The density of states near the Fermi level, volume per atom and density in the following table were computed in VASP with MS0, for 21 crystals of two elements.

| crystal | structure | DOS within 0.2 eV of the Fermi level (states/eV per atom) | volume per atom (Å³) | density (g/cm³) |
|---|---|---|---|---|
| BaSi2 | C2/m | 0.32 | 26.0 | 4.12 |
| BaSi2 | CdI2 type | 0.20 | 25.6 | 4.18 |
| InSe | I4/mmm | 0.09 | 25.0 | 6.43 |
| ZrS | zinc blende | 1.08 | 23.7 | 4.32 |
| Y2C | R-3m | 0.69 | 23.2 | 4.53 |
| ZrS | P4/nmm | 0.63 | 18.1 | 5.67 |
| ZrS | rock salt | 0.65 | 17.8 | 5.75 |
| TiAu | CsCl type | 0.68 | 17.0 | 11.93 |
| Zr2N | Pnnm | 0.46 | 16.1 | 6.76 |
| NbMo3 | Fm-3m | 0.53 | 16.0 | 9.86 |
| TaMo3 | Fm-3m | 0.49 | 16.0 | 12.19 |
| VMo3 | Fm-3m | 0.54 | 15.0 | 9.40 |
| RuMo | CsCl type | 1.31 | 14.8 | 11.03 |
| GaIr | Pnma | 0.45 | 14.5 | 15.02 |
| NbRu3 | P6_3/mmc | 1.35 | 14.4 | 11.42 |
| GaIr | R-3m | 0.55 | 14.0 | 15.56 |
| Ru3W | P6_3/mmc | 1.01 | 13.9 | 14.53 |
| Ru3Mo | P6_3/mmc | 0.96 | 13.9 | 11.95 |
| IrRu3 | P6_3/mmc | 0.81 | 13.4 | 15.29 |
| WSi2 | I4/mmm | 0.08 | 13.4 | 9.93 |
| TaCo3 | Cu3Au type | 0.53 | 11.5 | 12.90 |

Knowing the density of states near the Fermi level of one of these crystals doesn't tell you much about its volume per atom. Of all the crystals here, NbRu3 has the highest density of states near the Fermi level (1.35 states/eV per atom), while WSi2 has the lowest (0.08 states/eV per atom).

Taking the 5 crystals that contain ruthenium on their own, their density of states near the Fermi level averages 1.09 states/eV per atom, against 0.50 states/eV per atom for the rest. With densities of states near the Fermi level of 0.69 states/eV per atom and 0.68 states/eV per atom, Y2C and TiAu hardly differ in this respect. In volume per atom, though, they are clearly apart: 23.2 Å³ for Y2C and 17.0 Å³ for TiAu.